# Calculated maximum atomic spin moment and mean nearest-neighbour distance of single layers that contain tellurium

We compute the maximum atomic spin moment and mean nearest-neighbour distance of 8 single layers that contain tellurium with r2SCAN, using VASP 6.6.1, and collect the results in the table below.

| crystal | max. spin moment of an atom (μB) | mean nearest-neighbour distance (Å) |
|---|---|---|
| HfVTe2Se2 | 1.7 | 2.64 |
| CuMoTeO6 | 0.7 | 1.85 |
| Hf2V2TeSe3S4 | 1.4 | 2.48 |
| Cr2PTe2 | 3.1 | 2.57 |
| MnBi2Te4 | 4.4 | 3.00 |
| CrTe2 | 3.1 | 2.71 |
| Hf2V2Te3SeS4 | 1.5 | 2.53 |
| HfVTeSeS2 | 1.5 | 2.52 |

The table spans maximum atomic spin moment values between 0.7 μB, for CuMoTeO6, and 4.4 μB, for MnBi2Te4. The mean nearest-neighbour distance and the maximum atomic spin moment follow a common trend: where the mean nearest-neighbour distance is larger, the maximum atomic spin moment is usually larger too. The trend does not hold for HfVTe2Se2 and Cr2PTe2. Although the mean nearest-neighbour distance of HfVTe2Se2 is larger (2.64 Å against 2.57 Å), its maximum atomic spin moment is smaller (1.7 μB against 3.1 μB). Cr2PTe2 and Hf2V2Te3SeS4 show that a similar mean nearest-neighbour distance (2.57 Å, 2.53 Å) does not imply a similar maximum atomic spin moment (3.1 μB, 1.5 μB). Averaged over the 4 crystals that contain selenium, the maximum atomic spin moment is 1.5 μB. The other crystals give a mean of 2.8 μB.